The density of states near the Fermi level and mean nearest-neighbour distance of crystals of space group I4/mmm, as calculated

Here are 18 crystals of space group I4/mmm with their density of states near the Fermi level and mean nearest-neighbour distance, calculated with revPBE using GPAW. The average atomic mass column needs no calculation beyond the formula itself.

<table>
<tr><th>crystal</th><th>mean atomic mass (u)</th><th>DOS within 0.2 eV of the Fermi level (states/eV per atom)</th><th>mean nearest-neighbour distance (Å)</th></tr>
<tr><td>Co2NiSi6</td><td>38</td><td>0.3</td><td>2.3283</td></tr>
<tr><td>CoNi2Si6</td><td>38</td><td>0.2</td><td>2.3390</td></tr>
<tr><td>Co2PtSi6</td><td>53</td><td>0.3</td><td>2.3521</td></tr>
<tr><td>HfCo2Si2</td><td>71</td><td>0.5</td><td>2.3845</td></tr>
<tr><td>CoPt2Si6</td><td>69</td><td>0.2</td><td>2.4302</td></tr>
<tr><td>LaCo2Si2</td><td>63</td><td>0.8</td><td>2.4844</td></tr>
<tr><td>Pt2Si</td><td>139</td><td>0.3</td><td>2.5033</td></tr>
<tr><td>ZnCu2</td><td>64</td><td>0.3</td><td>2.5638</td></tr>
<tr><td>MoSi2</td><td>51</td><td>0.1</td><td>2.6151</td></tr>
<tr><td>MoGe2</td><td>80</td><td>0.3</td><td>2.7019</td></tr>
<tr><td>Al2Mo</td><td>50</td><td>1.0</td><td>2.7046</td></tr>
<tr><td>W2Ge</td><td>147</td><td>0.8</td><td>2.7407</td></tr>
<tr><td>W2Mo</td><td>155</td><td>0.5</td><td>2.7569</td></tr>
<tr><td>TaW2</td><td>183</td><td>0.4</td><td>2.7774</td></tr>
<tr><td>NbW2</td><td>154</td><td>0.4</td><td>2.7774</td></tr>
<tr><td>Hf2Pd</td><td>154</td><td>0.7</td><td>2.9099</td></tr>
<tr><td>Sn</td><td>119</td><td>0.6</td><td>3.3828</td></tr>
<tr><td>In</td><td>115</td><td>0.5</td><td>3.3891</td></tr>
</table>

Broadly speaking, a crystal with a larger mean nearest-neighbour distance also has a higher mean atomic mass, but the pattern is not strict. Against this, Al2Mo has a larger mean nearest-neighbour distance than HfCo2Si2 (2.7046 Å against 2.3845 Å), while its mean atomic mass is lower: 50 u against 71 u. For Al2Mo and W2Ge, a similar mean nearest-neighbour distance (2.7046 Å, 2.7407 Å) goes with a clearly different mean atomic mass (50 u, 147 u).